Formation energy, lattice parameter a, degree of spin polarisation near the Fermi level and net spin moment per atom for crystals with the Heusler structure

For 8 crystals with the Heusler structure we calculated the formation energy, lattice parameter a, degree of spin polarisation near the Fermi level and net spin moment per atom with PBE in GPAW 26.7.0. The values are set out in the following table.

| crystal | formation energy (eV/atom) | a (Å) | degree of spin polarisation (%) | net moment per atom (μB) |
|---|---|---|---|---|
| AgPd2Ru | 0.349 | 6.34 | 52.4 | 0.72 |
| AlCo2Ag | 0.105 | 5.95 | 60.4 | 0.47 |
| GaNi2Ru | -0.001 | 5.86 | 45.0 | 0.30 |
| ZnCo2As | -0.006 | 5.80 | 25.3 | 0.34 |
| AlFe2Mo | -0.176 | 5.85 | 84.8 | 0.21 |
| AlFe2W | -0.201 | 5.86 | 89.7 | 0.22 |
| AlCo2Mo | -0.205 | 5.89 | 62.5 | 0.72 |
| MnRh2Si | -0.536 | 6.00 | 11.4 | 1.17 |

There is a general tendency for the net spin moment per atom to be larger where the lattice parameter a is larger. AlFe2W and ZnCo2As are an exception: the lattice parameter a of AlFe2W is larger (5.86 Å against 5.80 Å), but its net spin moment per atom of 0.22 μB is smaller than that of ZnCo2As (0.34 μB). At the top of the range for lattice parameter a is AgPd2Ru, with 6.34 Å. At the bottom is ZnCo2As, with 5.80 Å.